Computed formation energy and shear modulus of crystals that contain tantalum

This table collects calculated values of formation energy and shear modulus for 14 crystals that contain tantalum. The calculations used r2SCAN as implemented in the unnamed code. The column of mean atomic masses is taken from the formulas rather than computed.

\begin{tabular}{lrrrr}
\hline
crystal & structure & formation energy (eV/atom) & shear modulus (GPa) & mean atomic mass (u) \\
\hline
TaPO5 & P4/nmm & -2.7912 & 76 & 41.70 \\
TaAgO3 & R-3c & -2.2348 & 80 & 67.36 \\
Zr3Ta5N8 & Amm2 & -1.4491 & 190 & 80.65 \\
TiTaRu2 & P4/mmm & -0.6106 & 91 & 107.74 \\
Hf6Ta2Si2GeC & C2 & -0.5184 & 119 & 131.14 \\
TaNbW2Si8 & P-1 & -0.3614 & 176 & 72.18 \\
Ta2PtW & P4/mmm & -0.3040 & 88 & 185.20 \\
TaWC2 & P4/mmm & -0.2429 & 215 & 97.20 \\
Ti3Ta3Al2 & R32 & -0.1946 & 53 & 92.55 \\
TiTaAlW & F-43m & -0.1600 & 62 & 109.91 \\
TaGaCd2As4 & Pmm2 & -0.1458 & 18 & 96.90 \\
TaW3 & Cmmm & -0.0607 & 128 & 183.12 \\
TaW3C4 & Pm-3m & -0.0028 & 174 & 97.56 \\
Ta3Nb & Fm-3m & 0.0093 & 57 & 158.94 \\
\hline
\end{tabular}

In these data, the formation energy and the shear modulus appear unrelated. Averaged over the 3 crystals that contain carbon, the shear modulus is 169 GPa. For the remaining crystals the mean is 93 GPa. The shear modulus ranges from 18 GPa for TaGaCd2As4 to 215 GPa for TaWC2.